The following table gives calculated values for 10 crystals that contain aluminium: the Debye temperature and shear modulus, obtained with PET-OMat-S in UPET. The mean atomic mass is simply worked out from the formula, not obtained from the calculations.

<table>
<tr><th>crystal</th><th>elastic Debye temperature (K)</th><th>mean atomic mass (u)</th><th>shear modulus (GPa)</th></tr>
<tr><td>Ta5Al2C3 (R-3m)</td><td>444.8</td><td>99.5</td><td>124.6</td></tr>
<tr><td>Al4Te3S (Pm-3m)</td><td>268.6</td><td>65.3</td><td>24.8</td></tr>
<tr><td>MnAlSbS (R3m)</td><td>263.7</td><td>58.9</td><td>20.8</td></tr>
<tr><td>AlCo2Cu (P3m1)</td><td>432.8</td><td>52.1</td><td>63.9</td></tr>
<tr><td>Al3CoNiRu (P3m1)</td><td>519.5</td><td>49.9</td><td>87.6</td></tr>
<tr><td>Al3Ga3As2P4 (Pmm2)</td><td>417.6</td><td>47.0</td><td>44.6</td></tr>
<tr><td>Al2GaIn2N5 (Imm2)</td><td>560.0</td><td>42.3</td><td>86.0</td></tr>
<tr><td>Al8Fe4CoNi3 (Pm-3m)</td><td>617.9</td><td>42.1</td><td>107.8</td></tr>
<tr><td>Al2Cu (antifluorite)</td><td>426.2</td><td>39.2</td><td>42.3</td></tr>
<tr><td>Al5NiCu (R3m)</td><td>360.5</td><td>36.7</td><td>28.9</td></tr>
</table>

The highest Debye temperature belongs to Al8Fe4CoNi3, at 617.9 K. The lowest Debye temperature belongs to MnAlSbS, at 263.7 K. The shear modulus mostly follows the Debye temperature: crystals with a higher Debye temperature generally show a higher shear modulus. The trend does not hold for Al2GaIn2N5 and Ta5Al2C3. Although Al2GaIn2N5 has the higher Debye temperature, 560.0 K compared with 444.8 K, its shear modulus of 86.0 GPa is lower than that of Ta5Al2C3, 124.6 GPa. Averaged over the 3 crystals that contain cobalt, the Debye temperature comes to 523.4 K, compared with 391.6 K for the rest.